The table below lists the mean nearest-neighbour distance and maximum zone-centre phonon frequency without LO shift of 11 crystals that contain boron, all calculated with PET-MAD-S 1.6 in UPET 0.3.1.

| crystal | mean nearest-neighbour distance (Å) | max. phonon at Γ, no LO shift (cm⁻¹) |
|---|---|---|
| AlB3Sb2P2 (Amm2) | 2.13 | 668.51 |
| AlGaBP3 (P3m1) | 2.17 | 708.00 |
| Al3B2As3P2 (R3m) | 2.20 | 728.41 |
| B3As2P (Imm2) | 2.00 | 756.33 |
| AlIn2BN4 (Cm) | 1.79 | 971.84 |
| Al3In4BN8 (Cm) | 1.88 | 976.58 |
| AlBN2 (R3m) | 1.64 | 1047.96 |
| Al3GaB2N6 (P3m1) | 1.73 | 1190.05 |
| AlIn2B5N8 (P3m1) | 1.64 | 1220.59 |
| Y2Al3BN6 (Cm) | 1.83 | 1239.39 |
| InB3N4 (P3m1) | 1.60 | 1253.76 |

- Of all the crystals in the table, Al3B2As3P2 has the largest mean nearest-neighbour distance, 2.20 Å, and InB3N4 the smallest, 1.60 Å.
- On the whole, the maximum zone-centre phonon frequency without LO shift is lower where the mean nearest-neighbour distance is larger. This is a tendency, not a strict law.
- Y2Al3BN6 is an exception: its mean nearest-neighbour distance is larger than that of AlBN2 (1.83 Å against 1.64 Å), yet its maximum zone-centre phonon frequency without LO shift is higher, 1239.39 cm⁻¹ against 1047.96 cm⁻¹.